The following table contains the surface energy and mean nearest-neighbour distance of 11 films with (001) faces. None of the values are measured. They were obtained from calculations with MACE-MPA-0 in MACE.

| crystal | crystal structure | film | surface energy (J/m²) | mean nearest-neighbour distance (Å) |
|---|---|---|---|---|
| KI(001) | rock salt | 7.2 Å | 0.1 | 3.5846 |
| Sr5TeSe4(001) | I4/m | 6.3 Å | 0.3 | 3.1143 |
| InAs(001) | rock salt | 14.4 Å | 0.3 | 2.8157 |
| AuSb2(001) | Pa-3 | 6.7 Å | 0.4 | 2.7545 |
| HfGe2(001) | Cmcm | 5.6 Å | 1.4 | 2.6465 |
| TiTa2Si6(001) | C222 | 19.7 Å | 2.0 | 2.5670 |
| Al6Ni5Pd(001) | C2/m | 18.4 Å | 1.5 | 2.4898 |
| Mn2Fe3(001) | C2/m | 8.8 Å | 2.7 | 2.4472 |
| IrSi(001) | Pnma | 12.5 Å | 2.1 | 2.4021 |
| CoAs(001) | Pnma | 5.9 Å | 1.1 | 2.3213 |
| HfN(001) | rock salt | 6.8 Å | 1.4 | 2.2313 |

Of all the entries, KI(001) shows the lowest surface energy and Mn2Fe3(001) the highest, with values of 0.1 J/m² and 2.7 J/m² respectively. Crystals with a larger mean nearest-neighbour distance tend to have a lower surface energy, although the relation is not strict. A case that does not fit is that of TiTa2Si6(001) and CoAs(001). The mean nearest-neighbour distance is 2.5670 Å for TiTa2Si6(001) and 2.3213 Å for CoAs(001), and the surface energy is 2.0 J/m² and 1.1 J/m², so the crystal with the larger mean nearest-neighbour distance here has the higher surface energy. The crystals Al6Ni5Pd(001) and Mn2Fe3(001) have nearly the same mean nearest-neighbour distance (2.4898 Å and 2.4472 Å), but clearly different values of surface energy (1.5 J/m² and 2.7 J/m²).